### Band gaps computed for a set of crystals that contain sulfur

For 7 crystals that contain sulfur, the band gaps were calculated with LDA (VWN) in FLEUR and are given in the table. Before these calculations, the structures were relaxed with r2SCAN+D3(BJ). The mean atomic mass is not a result of the calculations but follows from the formula. Band gaps calculated with LDA (VWN) are usually smaller than measured ones.

| crystal | band gap (eV) | mean atomic mass (u) |
|---|---|---|
| NbSn3S8 (P-3m1) | 0.00 | 58.8 |
| Ti2SnS6 (P-31m) | 0.00 | 45.2 |
| ZrSnS4 (C2/m) | 0.00 | 56.4 |
| W4TeSe4S3 (P3m1) | 0.51 | 106.3 |
| Zr2Sn2SeS7 (P3m1) | 0.61 | 60.3 |
| WSeS (P-3m1) | 0.77 | 98.3 |
| Sn2SeS3 (P-1) | 0.95 | 68.8 |

Crystals with a higher mean atomic mass tend to have a larger band gap. W4TeSe4S3 and Sn2SeS3 are one exception to this tendency: W4TeSe4S3 has the higher mean atomic mass (106.3 u against 68.8 u), yet its band gap is smaller (0.51 eV against 0.95 eV). The 4 crystals that contain selenium have a mean band gap of 0.71 eV. The others have a mean band gap of 0.00 eV.